The table lists 7 crystals that contain lanthanum. For each one it gives the density of states near the Fermi level and net spin moment per atom. All values were calculated with PBEsol in CP2K 2026.2. The structures themselves were not relaxed here. That was done before, with r2SCAN.

| crystal | structure | DOS within 0.2 eV of the Fermi level (states/eV per atom) | net moment per atom (μB) |
|---|---|---|---|
| LaTiAl2O6 | P-3m1 | 0.63 | 0.000 |
| LaTiO3 | P3m1 | 0.46 | 0.199 |
| La2AlRuO6 | P4/mmm | 0.29 | 0.077 |
| LaMgTiO4 | I4mm | 0.20 | 0.139 |
| NaLaRu2O6 | P4/mmm | 0.85 | 0.000 |
| KLaRu2O6 | P4/mmm | 0.86 | 0.000 |
| La2AlFeO6 | P4/mmm | 0.26 | 0.425 |

- There is a clear trend. A larger net spin moment per atom tends to come with a lower density of states near the Fermi level. A few crystals may break it.
- LaTiO3 and La2AlRuO6 go against the trend. The net spin moment per atom is 0.199 μB for LaTiO3 and 0.077 μB for La2AlRuO6. But the density of states near the Fermi level is 0.46 states/eV per atom for LaTiO3 and 0.29 states/eV per atom for La2AlRuO6, so it is higher for LaTiO3.
- Group the crystals by whether they contain ruthenium. The 3 that do have a mean density of states near the Fermi level of 0.67 states/eV per atom. The others have 0.39 states/eV per atom.